Comparison of films that contain sulfur by calculated ionisation energy, electron affinity and band gap

For 7 films that contain sulfur, the ionisation energy, electron affinity and band gap were calculated with LDA using VASP 6.6.1, and the results are given in the table. The geometries used here had been obtained beforehand by relaxation with r2SCAN.

| crystal | crystal structure | film | ionisation energy (eV) | electron affinity (eV) | band gap (eV) |
|---|---|---|---|---|---|
| SrS(001) | rock salt | 12.0 Å | 4.8 | 2.44 | 2.33 |
| KBiS2(11-20) | R-3m | 10.2 Å | 4.6 | 3.47 | 1.10 |
| ZnS(110) | zinc blende | 3.9 Å | 6.3 | 3.56 | 2.75 |
| Pb3Se2S(001) | Immm | 12.8 Å | 4.9 | 4.09 | 0.85 |
| InCdSbS(11-20) | R3m | 6.6 Å | 5.3 | 4.27 | 1.07 |
| RuS2(001) | Pa-3 | 11.2 Å | 5.3 | 4.40 | 0.87 |
| HgGeS(11-20) | P3m1 | 8.9 Å | 5.3 | 4.66 | 0.60 |

Across the table, a larger electron affinity mostly coincides with a smaller band gap. An exception to this tendency is provided by ZnS(110) and SrS(001): ZnS(110) has the larger electron affinity of the two (3.56 eV against 2.44 eV), yet its band gap (2.75 eV) is larger than that of SrS(001) (2.33 eV). Values of the band gap range from 0.60 eV for HgGeS(11-20) to 2.75 eV for ZnS(110).